Listed below are the ionisation energy and minimum direct gap of 6 films that contain germanium, each computed at the WC level with SIESTA. The geometries used here were taken from earlier relaxations with r2SCAN.

| crystal | crystal structure | film | ionisation energy (eV) | minimum direct gap (eV) |
|---|---|---|---|---|
| ZrGeO4(001) | I4_1/a | 5.3 Å | 7.2 | 3.71 |
| Ge3Sn(11-20) | P3m1 | 4.2 Å, H-capped | 5.3 | 3.01 |
| Ge2TeSe(010) | Cm | 6.1 Å | 5.1 | 0.91 |
| Sc2Ge2Te4Se(010) | Cm | 5.8 Å | 5.0 | 1.53 |
| GeSn4Te4Se(11-20) | R3m | 6.5 Å | 4.7 | 0.77 |
| Ge2Sb2Te5(010) | Cm | 12.0 Å | 4.6 | 0.61 |

The ionisation energy tended to be higher where the minimum direct gap was larger, with some exceptions. An exception was Sc2Ge2Te4Se(010), whose minimum direct gap of 1.53 eV exceeded the 0.91 eV of Ge2TeSe(010), while its ionisation energy of 5.0 eV was lower than the 5.1 eV of Ge2TeSe(010). A mean minimum direct gap of 1.07 eV was found for the 3 crystals that contain selenium, against 2.44 eV for the others. The largest minimum direct gap in the set belonged to ZrGeO4(001), at 3.71 eV, while Ge2Sb2Te5(010) had the smallest minimum direct gap, at 0.61 eV.